On the density, volume per atom, formation energy and density of states near the Fermi level of crystals that contain nickel

The table below collects the density, volume per atom, formation energy and density of states near the Fermi level of 16 crystals that contain nickel, all of them calculated with PBE in SIESTA.

```
crystal,density (g/cm³),volume per atom (Å³),formation energy (eV/atom),DOS within 0.2 eV of the Fermi level (states/eV per atom)
NiCuIr2 (I4/mmm),16.1,13.0,0.16,1.444
NiRu2Mo2Si4 (P3m1),6.7,15.5,-0.02,0.681
NiAgO4 (Amm2),6.0,10.7,-0.02,0.563
CoNiPtW (Pmmm),15.7,13.1,-0.03,1.360
Fe2NiPt (P2/m),11.8,12.8,-0.09,0.904
MnFeNi6 (P4/mmm),8.5,11.3,-0.12,0.688
Al7Ni (Cmmm),3.4,15.3,-0.13,0.388
Al6Ni (I4/mmm),3.5,15.1,-0.18,0.373
Al3NiAg3 (Cm),7.0,15.6,-0.19,0.256
Al2NiCu5 (R-3m),7.3,12.2,-0.22,0.331
CoNi2PdGe4 (Pm),8.2,14.5,-0.25,0.358
NiSi (NiAs type),5.5,13.0,-0.36,0.449
CoNiSi4 (R-3m),4.8,13.2,-0.40,0.194
CoNiSi2 (Pmn2_1),6.0,12.0,-0.52,0.364
CoNi2PtSi4 (Pm),7.7,13.0,-0.54,0.290
Ni3IrSi4 (Pm),7.7,13.0,-0.54,0.275
```

The 6 crystals that contain silicon have a mean formation energy of -0.40 eV/atom, whereas the others average -0.11 eV/atom. The density of states near the Fermi level broadly follows the formation energy, so that crystals whose formation energy is higher tend to have a density of states near the Fermi level that is higher too.

The tendency does not hold everywhere. Compared with CoNiSi2, Al3NiAg3 has the higher formation energy (-0.19 eV/atom against -0.52 eV/atom) but a density of states near the Fermi level that is lower, 0.256 states/eV per atom against 0.364 states/eV per atom. The comparison of NiAgO4 with Fe2NiPt also runs against the trend. With a formation energy of -0.02 eV/atom, NiAgO4 exceeds the -0.09 eV/atom of Fe2NiPt and thus has the higher formation energy, but its density of states near the Fermi level (0.563 states/eV per atom) is lower than the value of 0.904 states/eV per atom obtained for Fe2NiPt.